For 11 films that contain arsenic, the work function, surface energy, band gap and mean nearest-neighbour distance were calculated with PBE using VASP. The results are collected in the following table.

```
crystal            crystal structure    film  work function (eV)  surface energy (J/m²)  band gap (eV)  mean nearest-neighbour distance (Å)
Sr2Ag2PbAs(11-20)              P-6m2   7.1 Å               3.691                  0.668          0.000                               2.8626
InAs(001)                  rock salt   8.6 Å               4.688                  0.331          0.000                               2.8364
NaSn2As2(11-20)                 R-3m   6.1 Å               4.371                  0.549          0.000                               2.7376
CaAl2InAs(11-20)                P3m1   8.8 Å               3.425                  0.440          0.000                               2.7315
TiAlAs(010)                     Fdd2   4.4 Å               3.932                  1.335          0.000                               2.5735
Cr2SbAs(11-20)                 P-6m2   3.8 Å               4.989                  0.645          0.000                               2.5333
Al3SbAs2(010)                   Imm2   6.3 Å               4.876                  0.714          0.000                               2.5107
MoAsP(010)                    Cmc2_1   5.8 Å               4.781                  0.936          0.000                               2.4246
RuAs2(100)                      Pnnm   8.2 Å               4.786                  1.941          0.000                               2.4150
GaCo2As(001)                    P2_1   4.7 Å               4.528                  1.071          0.000                               2.3525
CoNiAs2(010)                    Pnnm  12.5 Å               4.869                  0.824          0.000                               2.3495
```

The highest surface energy in the table belongs to RuAs2(100), at 1.941 J/m². The lowest belongs to InAs(001), at 0.331 J/m². In most cases, a crystal with a larger mean nearest-neighbour distance has a lower surface energy. Comparing Sr2Ag2PbAs(11-20) with CaAl2InAs(11-20) gives a counterexample. The mean nearest-neighbour distance is larger for Sr2Ag2PbAs(11-20) (2.8626 Å against 2.7315 Å), while the surface energy is higher (0.668 J/m² against 0.440 J/m²). A similar mean nearest-neighbour distance does not imply a similar surface energy: MoAsP(010) (2.4246 Å) and RuAs2(100) (2.4150 Å) have values of the surface energy of 0.936 J/m² and 1.941 J/m².